The table lists density and mean nearest-neighbour distance for 16 crystals that contain iridium, calculated with PBE in SIESTA 5.4.2. The mean atomic mass is not a calculated result but follows from the formula.

| crystal | density (g/cm³) | mean nearest-neighbour distance (Å) | mean atomic mass (u) |
|---|---|---|---|
| ScIr2 (cubic Laves) | 14.1 | 2.77 | 143.13 |
| PtIrWMo (Pmm2) | 18.2 | 2.75 | 166.77 |
| VIr3 (Cu3Au type) | 18.5 | 2.71 | 156.90 |
| CuIr (WC type) | 15.7 | 2.67 | 127.88 |
| Cu2AgIr (P2/m) | 12.5 | 2.67 | 106.80 |
| CoIr3 (Pmmm) | 19.3 | 2.64 | 158.90 |
| LaIr3SiGe (P6_3/mmc) | 12.8 | 2.64 | 136.05 |
| TiAl8Ir3 (Cmmm) | 6.4 | 2.60 | 70.03 |
| NiIr (R-3m) | 16.1 | 2.59 | 125.46 |
| Pt3IrSi2Ge2 (Pm) | 12.7 | 2.47 | 122.36 |
| NiIr3Si8 (R-3m) | 7.8 | 2.44 | 71.67 |
| PdIrSi2 (Pmn2_1) | 10.0 | 2.41 | 88.70 |
| NiIrAs (P4/nmm) | 13.1 | 2.40 | 108.61 |
| Mn3IrP (P-4m2) | 7.9 | 2.35 | 77.60 |
| Sr2IrO4 (I4/mmm) | 7.2 | 2.14 | 61.64 |
| Li2IrO3 (C2/m) | 5.2 | 1.90 | 42.35 |

Values of mean nearest-neighbour distance run from 1.90 Å (Li2IrO3) up to 2.77 Å (ScIr2). A larger mean nearest-neighbour distance mostly goes with a higher mean atomic mass. Compared with NiIrAs, TiAl8Ir3 has a larger mean nearest-neighbour distance (2.60 Å, 2.40 Å) and still a lower mean atomic mass (70.03 u, 108.61 u). Similar mean nearest-neighbour distance, different mean atomic mass: Pt3IrSi2Ge2 has 2.47 Å and 122.36 u, NiIr3Si8 has 2.44 Å and 71.67 u.